**Computed volume per atom and density of crystals that contain tellurium**

We calculated volume per atom and density for 8 crystals that contain tellurium with PBEsol+D3(BJ) in GPAW, and the results are collected in the table below. Mean atomic mass is listed for reference only. It comes from the formula, not from the calculations.

```
crystal            mean atomic mass (u)  volume per atom (Å³)  density (g/cm³)
SnTe (rock salt)                    123                  29.6             6.92
InTe (rock salt)                    121                  27.8             7.23
BiTeBr (P3m1)                       139                  31.7             7.28
PbTe (rock salt)                    167                  31.8             8.75
PdTe2 (CdI2 type)                   121                  22.7             8.83
PdTe (NiAs type)                    117                  20.2             9.61
HgTe (Cmcm)                         164                  25.6            10.63
PtTeSe (P3m1)                       134                  20.7            10.72
```

For density, the range runs from 6.92 g/cm³ for SnTe up to 10.72 g/cm³ for PtTeSe. In most cases a larger volume per atom goes along with a lower density. PbTe and SnTe are a case where it does not hold. PbTe has 31.8 Å³ for volume per atom and SnTe has 29.6 Å³, yet the density of PbTe is higher, at 8.75 g/cm³ against 6.92 g/cm³. The higher density of PbTe comes entirely from heavier atoms. Its mean atomic mass is 167 u, against 123 u for SnTe, which more than makes up for its larger volume per atom.